Below are the band gap, electron affinity and ionisation energy of 14 films with (111) faces, all computed with HSE06@PBE using GPAW. The structures were relaxed beforehand with PBE, a different method.

```
crystal	crystal structure	film	band gap (eV)	electron affinity (eV)	ionisation energy (eV)
CdF2(111)	fluorite	19.0 Å	4.987	4.98	9.970
Li2O(111)	antifluorite	8.0 Å	4.298	0.92	5.215
Cs2SnCl6(111)	Fm-3m	6.2 Å	4.209	3.66	7.867
Tl2SnCl6(111)	Fm-3m	17.8 Å	3.775	4.51	8.282
C(111)	diamond	6.2 Å, H-capped	3.671	0.75	4.416
Rb2TeCl6(111)	Fm-3m	12.2 Å	3.516	3.24	6.756
Li2Te(111)	antifluorite	11.3 Å	3.515	1.53	5.041
RbKS(111)	–	9 Å, K at the surface	2.756	1.28	4.032
K2PdCl6(111)	Fm-3m	17.2 Å	2.465	5.40	7.867
K2PtBr6(111)	Fm-3m	18.3 Å	2.273	4.82	7.096
SrH2(111)	fluorite	16.9 Å	2.187	2.43	4.615
Si4H(111)	–	13 Å, H-capped, H at the surface	1.624	3.48	5.104
Si4Br(111)	–	13 Å, H-capped, Br at the surface	1.503	4.24	5.741
Mg2Ge(111)	antifluorite	11.1 Å	0.960	2.57	3.532
```

Where the electron affinity is larger, the ionisation energy is usually higher too. One exception is Mg2Ge(111) compared with Li2O(111): a larger electron affinity (2.57 eV against 0.92 eV), but a lower ionisation energy (3.532 eV against 5.215 eV).